This table gives 13 films that contain arsenic with their band gap, electron affinity and ionisation energy, calculated in GPAW 26.7.0 with HSE06@PBE. The input structures are r2SCAN relaxed structures.

```
crystal           crystal structure    film  band gap (eV)  electron affinity (eV)  ionisation energy (eV)
AlGa4As4P(100)                 Imm2   6.0 Å          0.924                     4.6                     5.6
AlGa4As5(11-20)                 R3m   6.0 Å          0.876                     4.6                     5.5
Ga2InAsP2(010)                   Cm   6.0 Å          1.131                     4.5                     5.6
Ga2InAs2P(100)                 Imm2   6.1 Å          1.071                     4.5                     5.5
Al2In3As3P2(010)                 Cm   6.2 Å          1.237                     4.4                     5.7
AlGaSbAs(11-20)                P3m1   6.3 Å          1.018                     4.4                     5.4
AlIn2Sb2As(010)                Imm2   6.6 Å          0.786                     4.3                     5.1
AlIn2As2P(010)                 Imm2   6.2 Å          1.179                     4.2                     5.4
Al2GaSbAs2(100)               I-4m2   8.4 Å          1.442                     3.8                     5.2
Ga3As2P(010)                   Imm2  11.8 Å          1.591                     3.8                     5.4
AlInAsP(100)                 Pmn2_1   8.2 Å          2.059                     3.7                     5.8
AlGaAsP(11-20)                 P3m1   7.9 Å          2.333                     3.5                     5.8
YAsO4(001)                   I4_1/a  11.1 Å          5.817                     2.9                     8.7
```

Of all entries, YAsO4(001) has the largest band gap, 5.817 eV, and AlIn2Sb2As(010) the smallest band gap, 0.786 eV. Crystals with a larger electron affinity mostly have a smaller band gap, with some exceptions. Compare Ga2InAsP2(010) and AlIn2Sb2As(010). Ga2InAsP2(010) has a larger electron affinity (4.5 eV vs 4.3 eV), but its band gap is larger: 1.131 eV vs 0.786 eV.